## Calculated band gaps for crystals of two elements

Using GPAW 26.7.0 with GLLB-SC, the band gaps of 11 crystals of two elements were calculated, and they are listed in the following table. Before these calculations, the structures were relaxed with a different method, r2SCAN. The mean atomic mass in the table is not a calculated result but follows directly from the formula.

| crystal | structure | band gap (eV) | mean atomic mass (u) |
|---|---|---|---|
| RuSi | P2_13 | 0.289 | 64.6 |
| SiGe | Pmma | 0.633 | 50.4 |
| FeB2 | Pnma | 0.765 | 25.8 |
| HfC | zinc blende | 1.137 | 95.3 |
| ZnO | zinc blende | 2.182 | 40.7 |
| SnS2 | Fd-3m | 2.420 | 60.9 |
| Ta2O5 | I4/mmm | 3.792 | 63.1 |
| BaS | NiAs type | 4.860 | 84.7 |
| Rb2S | antifluorite | 5.495 | 67.7 |
| ZrO2 | Pca2_1 | 7.001 | 41.1 |
| ScF3 | R-3c | 11.079 | 25.5 |

The band gap ranges from 0.289 eV for RuSi to 11.079 eV for ScF3. For these crystals, knowing the band gap says little about the mean atomic mass.